Films that contain chlorine compared by minimum direct gap and ionisation energy

This table covers 10 films that contain chlorine and gives minimum direct gap and ionisation energy for each. The values come from r2SCAN calculations run in VASP 6.6.1. All crystal structures had been relaxed with PBE before these calculations.

```
crystal          crystal structure                     film  minimum direct gap (eV)  ionisation energy (eV)
Sr3Cl2F4(111)                    –  10 Å, Cl at the surface                    5.856                    8.99
LiCl(10-10)               wurtzite                    6.8 Å                    6.584                    7.92
CaClF(11-20)              P6_3/mmc                    7.8 Å                    6.118                    7.42
NaCl(110)                rock salt                   18.1 Å                    5.144                    6.58
BaCl2(110)                fluorite                   10.3 Å                    5.537                    6.56
Cs2TeCl6(111)                Fm-3m                   18.7 Å                    3.093                    6.31
CsMgICl2(11-20)                  –    7 Å, I at the surface                    4.199                    6.25
KNaCl2(11-20)                 R-3m                   10.6 Å                    5.077                    6.25
CsRbClF(110)                  P4mm                    6.3 Å                    5.423                    6.10
K2HCl(11-20)                  R-3m                    6.4 Å                    3.464                    4.02
```

Sort the rows by minimum direct gap, and the ionisation energy mostly rises along with it. CsRbClF(110) and Cs2TeCl6(111) go against this. CsRbClF(110) has the larger minimum direct gap (5.423 eV against 3.093 eV) but the lower ionisation energy (6.10 eV against 6.31 eV).

The highest ionisation energy belongs to Sr3Cl2F4(111) (8.99 eV), and the lowest ionisation energy to K2HCl(11-20) (4.02 eV). The crystals that contain fluorine, 3 of them, have a mean ionisation energy of 7.50 eV. For those that do not, it is 6.27 eV.